# Density of states near the Fermi level and net spin moment per atom across films with (010) faces, as calculated

Unnamed-code calculations at the r2SCAN level supplied the density of states near the Fermi level and net spin moment per atom of the 19 films with (010) faces collected here. The structures themselves come from an earlier relaxation with PBEsol.

```
crystal            crystal structure                    film  DOS within 0.2 eV of the Fermi level (states/eV per atom)  net moment per atom (μB)
FeNi3B4(010)                    Amm2                   7.1 Å                                                        0.3                     0.227
Ti3CrN4(010)                    C2/m                   4.4 Å                                                        0.4                     0.297
FeNiB2(010)                        –  7 Å, Fe at the surface                                                        0.4                     0.432
Fe3Co2Ni5B10(010)                  –  7 Å, Co at the surface                                                        0.4                     0.327
Co2Pd4Si3(010)                  Amm2                  20.6 Å                                                        0.4                     0.221
FeNiB(010)                      Ima2                  10.0 Å                                                        0.5                     0.916
Mn2CoNiP2(010)                P2_1/m                   6.8 Å                                                        0.5                     1.248
Fe2CoNi3B3(010)                    –  8 Å, Co at the surface                                                        0.5                     0.766
Al6CoNiRu4(010)                 Cmmm                  12.4 Å                                                        0.5                     0.062
TaCrN2(010)                       Cm                   4.1 Å                                                        0.5                     0.822
MnFeP2(010)                   Pmn2_1                  15.5 Å                                                        0.5                     0.726
Fe2Co(010)                         –  8 Å, Fe at the surface                                                        0.6                     2.445
CoNiB(010)                      Ima2                   9.8 Å                                                        0.6                     0.512
FeCoCu(010)                        –  8 Å, Cu at the surface                                                        0.6                     1.529
Mn2Fe2Co(010)                     Cm                   3.6 Å                                                        0.6                     3.012
Fe5CoNi2(010)                   Cmm2                   9.6 Å                                                        0.7                     2.146
MnCoP(010)                      Pnma                   3.4 Å                                                        0.7                     1.597
FeCoNi(010)                     Imm2                   8.8 Å                                                        0.9                     1.832
Fe2Ni(010)                      Immm                   5.1 Å                                                        1.0                     2.257
```

Across the table, net spin moments per atom run from 0.062 μB for Al6CoNiRu4(010) to 3.012 μB for Mn2Fe2Co(010). In most rows, density of states near the Fermi level and net spin moment per atom move together: a higher density of states near the Fermi level usually comes with a larger net spin moment per atom.

The rule does not hold for every pair. Al6CoNiRu4(010) has a higher density of states near the Fermi level than FeNiB2(010) (0.5 states/eV per atom against 0.4 states/eV per atom), yet a smaller net spin moment per atom (0.062 μB against 0.432 μB). CoNiB(010) and Mn2CoNiP2(010) break the pattern as well. At 0.6 states/eV per atom, CoNiB(010) has the higher density of states near the Fermi level of the two, compared with 0.5 states/eV per atom for Mn2CoNiP2(010), and its net spin moment per atom is nevertheless smaller, at 0.512 μB against 1.248 μB. A mean net spin moment per atom of 0.530 μB for the 6 crystals that contain boron stands against 1.400 μB for all the others.